Here we look at 9 crystals of space group C2/m. For each one, the table gives the formation energy and density of states near the Fermi level as calculated with LDA using SIESTA.

```json
[
  {"crystal": "Li2N3", "formation energy (eV/atom)": -0.264, "DOS within 0.2 eV of the Fermi level (states/eV per atom)": 0.082},
  {"crystal": "ZrHf3N4", "formation energy (eV/atom)": -2.422, "DOS within 0.2 eV of the Fermi level (states/eV per atom)": 0.292},
  {"crystal": "Ni3Sn4", "formation energy (eV/atom)": -0.208, "DOS within 0.2 eV of the Fermi level (states/eV per atom)": 0.387},
  {"crystal": "PdPtS2", "formation energy (eV/atom)": -0.408, "DOS within 0.2 eV of the Fermi level (states/eV per atom)": 0.532},
  {"crystal": "PdPtSe2", "formation energy (eV/atom)": -0.210, "DOS within 0.2 eV of the Fermi level (states/eV per atom)": 0.555},
  {"crystal": "MnCoPd2", "formation energy (eV/atom)": 0.154, "DOS within 0.2 eV of the Fermi level (states/eV per atom)": 1.155},
  {"crystal": "CoNi2Pd3", "formation energy (eV/atom)": 0.102, "DOS within 0.2 eV of the Fermi level (states/eV per atom)": 1.291},
  {"crystal": "FeCoNi", "formation energy (eV/atom)": 0.025, "DOS within 0.2 eV of the Fermi level (states/eV per atom)": 1.452},
  {"crystal": "Ni6Pt", "formation energy (eV/atom)": 0.010, "DOS within 0.2 eV of the Fermi level (states/eV per atom)": 1.658}
]
```

The highest formation energy belongs to MnCoPd2, at 0.154 eV/atom. At the other end sits ZrHf3N4, whose formation energy of -2.422 eV/atom is the lowest in the table. As a general pattern, the density of states near the Fermi level tends to be higher where the formation energy is higher. Some crystals may not follow it.

Looking closely, MnCoPd2 and Ni6Pt do not fit the pattern. The formation energy is 0.154 eV/atom for MnCoPd2 and 0.010 eV/atom for Ni6Pt, while the density of states near the Fermi level is 1.155 states/eV per atom for MnCoPd2 and 1.658 states/eV per atom for Ni6Pt, so the density of states near the Fermi level of MnCoPd2 is lower. If we average separately, the 3 crystals that contain cobalt reach a mean formation energy of 0.094 eV/atom, and the rest reach -0.584 eV/atom.